Maximum shift of a host atom and outward shift of the neighbours across point defects in crystals that contain carbon

The maximum shift of a host atom and outward shift of the neighbours in this table came from SevenNet-l3i5 calculations run in SevenNet 0.13.0, one for each of the 11 point defects in crystals that contain carbon.

| crystal | crystal structure | defect | max. shift of a host atom (Å) | mean outward shift of neighbours (Å) |
|---|---|---|---|---|
| Ta3CN2 | Pmm2 | Ta vacancy (site 3 of 4), cell of 23 atoms | 0.148 | 0.103 |
| CaSc2CO2 | I4/mmm | O vacancy, cell of 29 atoms | 0.095 | 0.095 |
| Ta2VC3 | P-3m1 | C vacancy (next to 3 Ta and 3 V), cell of 23 atoms | 0.129 | 0.089 |
| TaSi3C4 | P3m1 | Ta vacancy, cell of 31 atoms | 0.105 | 0.063 |
| ThFe2SiC | Cmcm | Si vacancy, cell of 29 atoms | 0.166 | 0.056 |
| TaNbCN | Pmm2 | C vacancy (next to 2 Nb and 4 Ta), cell of 31 atoms | 0.073 | 0.042 |
| Ti2Mo2C3 | R3m | C vacancy (site 2 of 3), cell of 27 atoms | 0.093 | 0.038 |
| Hf3TiC2N2 | R3m | N-on-C antisite (next to 3 Hf and 3 Ti), cell of 32 atoms | 0.042 | 0.018 |
| Ti4AlGaC2 | P-6m2 | Ga vacancy, cell of 31 atoms | 0.043 | 0.008 |
| Zr2Hf2CN3 | P-3m1 | N-on-C antisite, cell of 32 atoms | 0.018 | 0.006 |
| Ta3Nb2CN4 | P3m1 | N-on-C antisite, cell of 40 atoms | 0.040 | -0.013 |

Of all the crystals, the Ta vacancy in Ta3CN2 had the largest outward shift of the neighbours, 0.103 Å, and the N-on-C antisite in Ta3Nb2CN4 had the smallest outward shift of the neighbours, -0.013 Å. When we lined up outward shift of the neighbours against maximum shift of a host atom, the crystals with a larger outward shift of the neighbours mostly had a larger maximum shift of a host atom too, though not in every case. The O vacancy in CaSc2CO2 and the Si vacancy in ThFe2SiC were among the cases that broke the trend. With 0.095 Å, the O vacancy in CaSc2CO2 had an outward shift of the neighbours that was larger than the 0.056 Å of the Si vacancy in ThFe2SiC, and still its maximum shift of a host atom of 0.095 Å was smaller than the 0.166 Å of the Si vacancy in ThFe2SiC. We grouped together the 3 crystals that contain titanium. Their outward shift of the neighbours averaged 0.021 Å, while the other crystals averaged 0.055 Å.